**Crystals that contain vanadium and their basal-plane Drude plasma energy, elastic constant C12 and elastic constant C11**

For 6 crystals that contain vanadium we ran PBE calculations in VASP. The table shows the resulting basal-plane Drude plasma energy, elastic constant C12 and elastic constant C11.

| crystal | structure | basal-plane Drude plasma energy (eV) | C12 (GPa) | C11 (GPa) |
|---|---|---|---|---|
| VB2 | P6/mmm | 5.7 | 121 | 682.47 |
| TiVC2 | P4/mmm | 4.6 | 165 | 534.06 |
| ZrVC2 | P4/mmm | 4.0 | 149 | 460.07 |
| TiVC | R3m | 4.0 | 110 | 311.25 |
| ZrVSi2 | R-3m | 4.0 | 86 | 201.12 |
| V3S2 | R32 | 2.0 | 119 | 173.03 |

VB2 comes out on top in basal-plane Drude plasma energy, at 5.7 eV, while V3S2 sits at the bottom with 2.0 eV. If you compare pairs of crystals, the one with the higher basal-plane Drude plasma energy mostly also has the higher elastic constant C11.